**Maximum zone-centre phonon frequency without LO shift, elastic constant C12 and elastic constant C44 of crystals that contain titanium**

Calculated with EAM in LAMMPS 22 Jul 2025, the maximum zone-centre phonon frequency without LO shift, elastic constant C12 and elastic constant C44 of 12 crystals that contain titanium are summarized in the following table.

| crystal | max. phonon at Γ, no LO shift (cm⁻¹) | C12 (GPa) | C44 (GPa) |
|---|---|---|---|
| Ti2TaCu3 (P3m1) | 268.84 | 144.1 | 27 |
| Ti7Al4Ag3 (P4mm) | 281.63 | 49.1 | 33 |
| Ti2Cu3Ag (P3m1) | 271.68 | 97.6 | 34 |
| Ti2Ta (P3m1) | 263.85 | 101.1 | 37 |
| TiTaAl5Co (P4/mmm) | 302.33 | 136.8 | 42 |
| Ti3Ag (Cu3Au type) | 260.62 | 91.2 | 51 |
| TiPtMo2 (P4_2/mmc) | 464.01 | 124.1 | 62 |
| TiFePd6 (P4/mmm) | 254.96 | 151.0 | 67 |
| Ti2TaCo8W (R3m) | 423.24 | 135.6 | 67 |
| TiMo3 (R-3m) | 311.36 | 145.7 | 99 |
| TiMo3 (P4/mmm) | 266.01 | 153.6 | 106 |
| TiW4 (R-3m) | 303.04 | 159.8 | 117 |

A higher elastic constant C44 is, for most entries, accompanied by a higher elastic constant C12. Exceptions do occur. Ti3Ag has a higher elastic constant C44 than Ti2TaCu3 (51 GPa against 27 GPa), yet its elastic constant C12 is lower (91.2 GPa against 144.1 GPa). A mean elastic constant C44 of 89 GPa is found for the 3 crystals that contain molybdenum, and one of 53 GPa for all others.